Calculations with GFN1-xTB, performed in tblite, provide the maximum zone-centre phonon frequency without LO shift and density of 10 crystals that contain tin, which are shown in the table.

```
crystal           max. phonon at Γ, no LO shift (cm⁻¹)  density (g/cm³)
Ge4Sn3Pb (Amm2)                                  219.3             6.09
Ge3Sn (Cmcm)                                     245.6             5.34
SiSn3 (P3m1)                                     336.3             5.20
SiGe3Sn2 (P3m1)                                  362.2             5.08
Si3Sn5 (P-43m)                                   353.4             4.86
Si2Sn3 (Cm)                                      485.0             4.76
Si5Sn2Pb (Cmm2)                                  437.6             4.74
Si5Ge2Sn5 (Pmm2)                                 462.8             4.60
Si2SnC5 (P3m1)                                  1037.2             4.58
Si3Sn (Pm)                                       501.7             3.48
```

In general, the density is lower where the maximum zone-centre phonon frequency without LO shift is higher, with some exceptions. Not every pair follows this rule. With 362.2 cm⁻¹ against 353.4 cm⁻¹, SiGe3Sn2 has a higher maximum zone-centre phonon frequency without LO shift than Si3Sn5, but its density is higher: 5.08 g/cm³ compared with 4.86 g/cm³. The highest density in the table belongs to Ge4Sn3Pb (6.09 g/cm³), while Si3Sn has the lowest (3.48 g/cm³).